The table below lists the volume per atom and Young's modulus of 14 crystals of space group Cmmm, all calculated with PET-OMAD-S in UPET 0.3.1.

```
crystal,volume per atom (Å³),Young's modulus (GPa)
NbSi,15.5,176.52
TaNbW2S8,18.8,119.18
Rb6BrCl5,30.1,27.38
Ti4Al3In,16.4,157.03
Ta5Nb,17.7,66.94
Sn4TeSeS2,26.3,59.37
TaNbW2Si8,13.9,333.71
ZrHf2NbN4,11.2,358.69
TaV3C4,9.3,432.16
RuWO4,10.8,207.23
NbAl,16.4,152.71
Zr2HfNbN4,11.4,358.07
K6BrCl5,26.8,27.33
AuRh3,14.3,295.28
```

Of the crystals in the table, TaV3C4 has the highest Young's modulus, 432.16 GPa, and K6BrCl5 has the lowest, 27.33 GPa. Compare the Young's modulus with the volume per atom: where the first is higher, the second is usually smaller. Compare TaNbW2Si8 with RuWO4. Although TaNbW2Si8 has the higher Young's modulus of the two (333.71 GPa against 207.23 GPa), its volume per atom of 13.9 Å³ is larger than the 10.8 Å³ of RuWO4.